I calculated the band gap and volume per atom of 14 crystals that contain oxygen with WC in SIESTA 5.4.2, and the results are in the table below. Keep in mind that these calculations say nothing about whether each crystal can actually be made. Some of them are known only on paper.

```
crystal,structure,band gap (eV),volume per atom (Å³)
Sr2NbSnO6,P4/mmm,0.0,13.6
HfVO4,Pc,0.0,10.4
ScAl2InO6,Cm,3.0,10.7
KSrNb2O6,P4/mmm,0.0,12.9
WMoO6,Amm2,1.0,14.0
CaTiO3,I4/mcm,2.3,11.1
Ba4HfSnO8,C2/m,3.1,16.4
TaO2,I4_1/amd,0.0,11.6
SnPbO3,R3m,0.7,14.1
ZrHf2TiO8,Immm,2.5,12.0
SrAu2SnO4,P-3m1,0.0,17.3
SrNbO3,cubic perovskite,0.0,13.1
LiTaNbAgO6,R3,2.0,11.5
W3MoO12,Pmmm,0.3,13.9
```

The 4 crystals that contain strontium have a mean band gap of 0.0 eV, the others one of 1.5 eV. I don't see a clear connection between the band gap and the volume per atom in these results.